Listed below are 7 crystals that contain oxygen together with their minimum direct gaps. These values were obtained from calculations with PBEsol performed in SIESTA. Structural relaxation had been carried out separately, with r2SCAN, prior to these calculations. The mean atomic mass required no calculation of the crystal and was obtained from the formula alone.

```
crystal         mean atomic mass (u)  minimum direct gap (eV)
Hf2WMoO10 (Pm)                    57                     1.22
KLiNb2O6 (R3m)                    33                     2.14
Si2SnO6 (C222)                    30                     3.35
LaLuY2O6 (Cm)                     59                     4.10
ZrO2 (Pbcn)                       41                     4.19
La2YAlO6 (R-3)                    49                     4.26
HfSiO4 (P2)                       45                     4.72
```

The minimum direct gap ranged from 1.22 eV for Hf2WMoO10 to 4.72 eV for HfSiO4. Ordering the crystals by minimum direct gap did not bring their mean atomic mass into any evident pattern.

The calculations gave no indication of whether every crystal considered could be synthesized. Some were known only as hypothetical structures.